Computed mean nearest-neighbour distance, work function and surface energy for films with (100) faces that contain antimony

For 6 films with (100) faces that contain antimony, the mean nearest-neighbour distance, work function and surface energy come from calculations with PBEsol in VASP 6.6.1. The table collects them.

| crystal | crystal structure | film | mean nearest-neighbour distance (Å) | work function (eV) | surface energy (J/m²) |
|---|---|---|---|---|---|
| Al2GaSb3(100) | Imm2 | 6.5 Å | 2.659 | 4.897 | 0.6 |
| Ga3SbAs2(100) | I-4m2 | 6.2 Å | 2.488 | 4.750 | 0.7 |
| CeAuSb2(100) | P4/nmm | 6.6 Å | 2.922 | 3.976 | 1.0 |
| Mn2Sb(100) | P4/nmm | 7.7 Å | 2.585 | 4.278 | 1.4 |
| Ni3Sb(100) | Pmmn | 6.3 Å | 2.536 | 4.730 | 1.4 |
| ZrGeSb(100) | P4/nmm | 7.6 Å | 2.764 | 4.081 | 1.5 |

At the top of the range in work function is Al2GaSb3(100), with 4.897 eV. At the bottom is CeAuSb2(100), with 3.976 eV. As a tendency, the work function is smaller in crystals whose mean nearest-neighbour distance is larger. Al2GaSb3(100) and Ni3Sb(100) go against this. Al2GaSb3(100) has a larger mean nearest-neighbour distance (2.659 Å against 2.536 Å), yet its work function is larger (4.897 eV against 4.730 eV).